## Volume per atom and formation energy for crystals that contain oxygen

The calculations covered 17 crystals that contain oxygen. They were done in the unnamed plane-wave code with HSE06. The table records the volume per atom and formation energy for each.

```
crystal     structure  volume per atom (Å³)  formation energy (eV/atom)
BeO          P4_2/mnm                   7.1                      −2.855
MgVO2            C2/m                   9.6                      −2.653
LuYAl2O6       P4/mmm                   9.8                      −3.292
TiZnO3            R3c                  10.2                      −2.510
GeSnO4         I4_1md                  10.7                      −1.640
HfO2           Pca2_1                  11.1                      −3.614
AlGaAg2O4        R-3m                  11.5                      −1.645
SrCaTiPtO6        I-4                  11.6                      −2.409
Zr5TiO6           P-6                  12.3                      −2.751
Ca2PtO4          Pbam                  12.5                      −2.040
Ti3SbO2         P-3m1                  12.6                      −1.563
Mn2AlAgO4       I-42m                  13.0                      −1.914
MoO3           P4/ncc                  14.0                      −1.853
Ba2AgSbO6        I4/m                  14.5                      −1.671
W2SO5            P4mm                  19.2                      −1.762
Y4O             Pm-3m                  24.5                      −1.060
Sr3GaO          Pm-3m                  27.2                      −1.241
```

We saw a tendency in the table. Where the volume per atom was larger, the formation energy was mostly higher too. Compare Ca2PtO4 with GeSnO4. The volume per atom of Ca2PtO4 was 12.5 Å³, that of GeSnO4 was 10.7 Å³. The formation energy came to −2.040 eV/atom and −1.640 eV/atom. So the formation energy of Ca2PtO4 was lower, against the tendency.